For 8 films with (001) faces that contain oxygen I computed the ionisation energy, band gap and electron affinity with r2SCAN+D3(BJ). The calculations were carried out in the unnamed code, and the table summarizes the results.

| crystal | crystal structure | film | ionisation energy (eV) | band gap (eV) | electron affinity (eV) |
|---|---|---|---|---|---|
| CO2(001) | P4_12_12 | 16.9 Å | 9.43 | 6.317 | 3.1 |
| LaSbO4(001) | Pbcn | 7.7 Å | 6.51 | 2.836 | 3.7 |
| Na2Be2O3(001) | P2_1/c | 4.9 Å | 4.92 | 3.599 | 1.3 |
| HfO2(001) | P2_1/c | 5.2 Å | 7.44 | 4.792 | 2.6 |
| Ag2SeO4(001) | Fddd | 6.3 Å | 6.89 | 1.586 | 5.3 |
| Ag2CO3(001) | P2_1/m | 9.8 Å | 6.40 | 1.336 | 5.1 |
| SnO2(001) | rutile | 9.7 Å | 6.82 | 1.252 | 5.6 |
| SiO2(001) | rutile | 9.4 Å | 7.01 | 3.408 | 3.6 |

In this set, the band gap is largest for CO2(001) and smallest for SnO2(001), at 6.317 eV and 1.252 eV respectively. Crystals with a larger electron affinity tend to have a smaller band gap, although the trend is not strict. The trend breaks down for CO2(001) relative to Na2Be2O3(001). Its electron affinity is larger, at 3.1 eV against 1.3 eV, but its band gap is larger, at 6.317 eV against 3.599 eV.